For 18 crystals that contain cadmium, the band gap, effective hole mass and effective electron mass were calculated with PBE+D3(BJ) using GPAW, and the results are collected in the table below. All structures were first relaxed with PBE and then used unchanged in the calculations. The mean atomic mass in the table is not a calculated result but follows directly from the chemical formula.

| crystal | band gap (eV) | hole mass (mₑ) | mean atomic mass (u) | electron mass (mₑ) |
|---|---|---|---|---|
| Cd3HgS4 (P3m1) | 0.6 | 0.2 | 83 | 0.079 |
| Cd6TeSe2S3 (P31m) | 0.5 | 0.2 | 88 | 0.079 |
| Cd2SeSO8 (Amm2) | 2.1 | 1.7 | 39 | 0.408 |
| MgZnCdTe3 (P3m1) | 1.0 | 0.2 | 97 | 0.099 |
| Zn3CdSe2S2 (Fmm2) | 1.2 | 0.3 | 66 | 0.115 |
| MgZn2CdO4 (P1) | 0.9 | 0.6 | 41 | 0.179 |
| MgZn2CdSe4 (P-42m) | 1.2 | 0.3 | 73 | 0.108 |
| MgZnCdSe3 (P3m1) | 1.0 | 0.3 | 73 | 0.111 |
| MgZnCdS3 (P3m1) | 1.7 | 0.5 | 50 | 0.185 |
| Li4CdP2 (R-3m) | 0.7 | 0.6 | 29 | 0.541 |
| CdSi2SnO7 (C2) | 2.6 | 1.9 | 36 | 0.358 |
| LiCdPO4 (I-4) | 3.1 | 3.9 | 31 | 0.570 |
| Zn2CdHgTe4 (Cm) | 0.3 | 0.1 | 119 | 0.038 |
| Zn2CdHgS4 (P3m1) | 0.7 | 0.3 | 72 | 0.108 |
| CdGe2SnO7 (C2) | 1.7 | 2.6 | 44 | 0.234 |
| CdSb2 (Pna2_1) | 0.6 | 0.4 | 119 | 0.115 |
| CdP2 (Pna2_1) | 1.4 | 0.5 | 58 | 0.537 |
| Lu2CdS4 (spinel) | 1.1 | 0.4 | 84 | 0.217 |

- At 3.1 eV, the band gap of LiCdPO4 is the largest in the set. At the other end, Zn2CdHgTe4 has a band gap of 0.3 eV.
- The effective hole mass and the band gap broadly move together: crystals with a larger effective hole mass mostly show a larger band gap.
- Li4CdP2 and Zn3CdSe2S2 go against this tendency. Li4CdP2 has the larger effective hole mass (0.6 mₑ against 0.3 mₑ), yet its band gap is smaller (0.7 eV against 1.2 eV).
- The comparison of CdSb2 with MgZnCdTe3 also runs counter to the trend. With 0.4 mₑ, CdSb2 has the larger effective hole mass (the value for MgZnCdTe3 is 0.2 mₑ), but its band gap of 0.6 eV is smaller than the 1.0 eV obtained for MgZnCdTe3.
- For the 5 entries that contain oxygen, the mean band gap comes to 2.1 eV. For all other entries it is 0.9 eV.

It should be borne in mind that calculations of this kind leave open whether each crystal can be made, as some exist only on paper.